# Elastic constant C13, volume per atom and Debye temperature for crystals of space group P-6m2

Listed are 9 crystals of space group P-6m2 with their elastic constant C13, volume per atom and Debye temperature, all computed at the PET-OMAD-S level in UPET 0.3.1.

```
crystal,C13 (GPa),volume per atom (Å³),elastic Debye temperature (K)
Li5Hg,10,20.3,160.92
Pd2TeSe,98,19.5,156.60
ZrTiGe2,90,18.4,383.22
InCuPd2,125,15.6,232.82
Li6ZnCu,12,15.6,292.11
NbIr6Mo,199,14.4,414.14
Ta2VN3,153,10.0,627.00
TiMo3N4,181,9.7,763.28
Ti3MoN4,121,9.5,865.48
```

Elastic constant C13 and volume per atom tend to run opposite ways: a higher elastic constant C13 mostly means a smaller volume per atom. The tendency fails for NbIr6Mo compared with Ti3MoN4: elastic constant C13 199 GPa against 121 GPa, yet volume per atom 14.4 Å³ against 9.5 Å³, so its volume per atom is larger despite its higher elastic constant C13. The elastic constant C13 ranges from 10 GPa for Li5Hg to 199 GPa for NbIr6Mo. The elastic constant C13 averages 167 GPa among the 3 crystals that contain molybdenum and 81 GPa among the others.